## Calculated work function and density of states near the Fermi level for films with (110) faces

Below are the work function and density of states near the Fermi level for 8 films with (110) faces. All values were calculated with WC using PySCF. Before these calculations, the structures had been relaxed with another method, PBE.

| crystal | crystal structure | film | work function (eV) | DOS within 0.2 eV of the Fermi level (states/eV per atom) |
|---|---|---|---|---|
| CuAu(110) | P4/mmm | 8.1 Å | 5.06 | 0.31 |
| AlPt(110) | CsCl type | 15.3 Å | 4.86 | 0.37 |
| Li2CuGe(110) | F-43m | 8.5 Å | 4.03 | 0.38 |
| NbAu(110) | – | 9 Å, Au at the surface | 4.72 | 0.88 |
| K(110) | bcc | 7.5 Å | 2.42 | 0.89 |
| KPb2(110) | – | 11 Å, Pb at the surface | 4.37 | 1.37 |
| TaNb3(110) | Fm-3m | 4.7 Å | 4.80 | 1.41 |
| Nb(110) | bcc | 11.7 Å | 4.94 | 1.43 |

Of all the crystals listed, Nb(110) has the highest density of states near the Fermi level (1.43 states/eV per atom) and CuAu(110) the lowest (0.31 states/eV per atom). No clear connection between work function and density of states near the Fermi level appears among the crystals listed. NbAu(110) and TaNb3(110) have nearly the same work function (4.72 eV and 4.80 eV), but clearly different values of density of states near the Fermi level: 0.88 states/eV per atom and 1.41 states/eV per atom.